Calculated band gaps for crystals that contain zinc

Unnamed-code calculations at the r2SCAN level provide the band gaps listed here for 8 crystals that contain zinc. Before these calculations, all structures were relaxed with PBE. Unlike the other columns, the mean atomic mass comes directly from the formula.

```
crystal      structure  mean atomic mass (u)  band gap (eV)
HfZn2AuPd4        R-3m                116.49            0.0
ZnCd4Hg3Se8         Cm                109.28            0.3
ZnCdCu2F8         Cccm                 38.07            1.9
ZnInCuSb2         Pmmm                 97.45            0.0
ZnGeP2             R3m                 49.99            0.0
Mg3Zn2O5          Immm                 28.37            3.2
ZnCoPdPt          Pmm2                106.45            0.0
Zn2Al2CdO6         R3m                 35.74            1.1
```

Crystals with a higher mean atomic mass mostly have a smaller band gap. Compared with ZnGeP2, ZnCd4Hg3Se8 has the higher mean atomic mass (109.28 u against 49.99 u), yet its band gap, at 0.3 eV against 0.0 eV, is larger.